## Band gap and net spin moment per atom of crystals that contain oxygen

Calculations with HSE06, run in VASP, supplied the band gap and net spin moment per atom of the 10 crystals that contain oxygen collected in the table below. These calculations started from structures already relaxed with PBEsol. The mean atomic mass listed in the table is not a result of the calculations. It follows directly from the chemical formula.

| crystal | structure | mean atomic mass (u) | band gap (eV) | net moment per atom (μB) |
|---|---|---|---|---|
| CeBiS2O | P4/nmm | 86 | 0.0 | 0.150 |
| BaRu2PbO6 | P4_2/mcm | 64 | 0.0 | 0.400 |
| BaRuO3 | cubic perovskite | 57 | 0.0 | 0.399 |
| Ba2TiRuO6 | P4/mmm | 52 | 0.0 | 0.200 |
| Sr2NiMoO6 | Fm-3m | 43 | 2.9 | 0.200 |
| FeO | zinc blende | 36 | 0.0 | 2.027 |
| MgCo2O3 | P3m1 | 32 | 2.2 | 1.000 |
| Ni3P2O8 | P2_1/c | 28 | 5.0 | 0.462 |
| LiMnPO4 | I-4 | 22 | 4.9 | 0.714 |
| FeHO2 | C2/c | 22 | 3.2 | 0.000 |

In most cases, the crystals with the larger band gap turn out to be the ones with the lower mean atomic mass. The trend does not always hold. Ni3P2O8 has a larger band gap than FeHO2 (5.0 eV against 3.2 eV), yet its mean atomic mass is higher: 28 u compared with 22 u. Taken as a group, the 3 crystals that contain ruthenium reach an average band gap of 0.0 eV, whereas the rest average 2.6 eV.